Crystals of space group Cmcm that contain copper and their calculated maximum atomic spin moment, volume per atom and band gap on the k-point mesh

For 11 crystals of space group Cmcm that contain copper, the following table gives the maximum atomic spin moment, volume per atom and band gap on the k-point mesh as calculated with PBE+U in VASP 6.6.1. Gaps under 0.1 eV are given as zero. Unlike the other values, the mean atomic mass follows from the formula and requires no calculation.

```
crystal    max. spin moment of an atom (μB)  volume per atom (Å³)  mean atomic mass (u)  gap on the k-point mesh (eV)
BaGdCuSe3                              6.87                 26.72                 99.17                          0.87
KGd2CuS4                               6.86                 23.73                 68.17                          1.03
Cs3MnCuO4                              3.80                 22.02                 64.58                          0.82
Cs3CoCuO4                              1.82                 21.31                 65.02                          0.39
EuAl4Cu                                6.69                 18.77                 53.91                          0.00
K3MnCuO4                               3.78                 17.93                 33.31                          0.66
GdAl10Cu2                              6.95                 16.73                 42.63                          0.00
CoCuAsO4                               2.73                 11.48                 37.34                          0.00
VCuGeO4                                1.94                 11.27                 35.87                          0.77
CrCoCuO4                               2.66                 11.21                 34.07                          0.00
V2CuAgO6                               0.66                 10.53                 36.93                          0.00
```

Where the band gap on the k-point mesh is larger, the volume per atom is mostly larger too. The tendency does not hold for VCuGeO4 and EuAl4Cu. With 0.77 eV against 0.00 eV, VCuGeO4 has the larger band gap on the k-point mesh, yet its volume per atom is smaller: 11.27 Å³ against 18.77 Å³. Averaged over the 3 crystals that contain cobalt, the band gap on the k-point mesh is 0.13 eV, compared with 0.52 eV for the rest.

Whether every crystal in this list can be made remains open, since calculations like these do not address it. Some are known only on paper.